The values in the table are computed ones: the ionisation energy, band gap and electron affinity of 13 films that contain magnesium, from PBEsol runs in SIESTA. We did not relax the structures with the same method. They had been relaxed with PBE before these calculations.

\begin{tabular}{lrrrrr}
\hline
crystal & crystal structure & film & ionisation energy (eV) & band gap (eV) & electron affinity (eV) \\
\hline
SrCa2MgPb2(100) & Pmn2\_1 & 5.1 Å & 1.710 & 0.34 & 1.370 \\
SrMg2N2(11-20) & P-3m1 & 7.3 Å & 2.873 & 0.67 & 2.206 \\
Mg3CdO4(010) & C2/m & 7.7 Å & 4.353 & 0.77 & 3.581 \\
MgGeP2(110) & I-42d & 8.2 Å & 5.243 & 0.96 & 4.279 \\
MgSnP2(110) & I-42d & 4.2 Å & 5.542 & 1.48 & 4.059 \\
MgZrN2(11-20) & R-3m & 6.4 Å & 3.750 & 1.66 & 2.095 \\
MgZnO2(11-20) & R3m & 8.2 Å & 5.293 & 1.96 & 3.334 \\
MgZn4Te4Se(100) & Imm2 & 4.4 Å & 5.486 & 2.20 & 3.285 \\
CaMgH4(100) & P2\_1/m & 11.5 Å & 5.491 & 2.43 & 3.059 \\
Mg2SeS(11-20) & P3m1 & 10.3 Å & 6.098 & 2.96 & 3.137 \\
MgScGaO4(11-20) & R3m & 6.7 Å & 5.810 & 3.13 & 2.680 \\
MgSiO3(11-20) & R3c & 4.9 Å & 6.235 & 3.22 & 3.019 \\
MgNb2O6(100) & P-42\_1m & 4.8 Å & 8.025 & 3.91 & 4.114 \\
\hline
\end{tabular}

Among these crystals, SrCa2MgPb2(100) has the lowest ionisation energy, 1.710 eV, while MgNb2O6(100) has the highest ionisation energy, 8.025 eV. A larger band gap is usually found in the crystals with a higher ionisation energy, although not in every case. Compare MgGeP2(110) with MgZrN2(11-20). Although MgGeP2(110) has a higher ionisation energy (5.243 eV versus 3.750 eV), its band gap is smaller (0.96 eV versus 1.66 eV).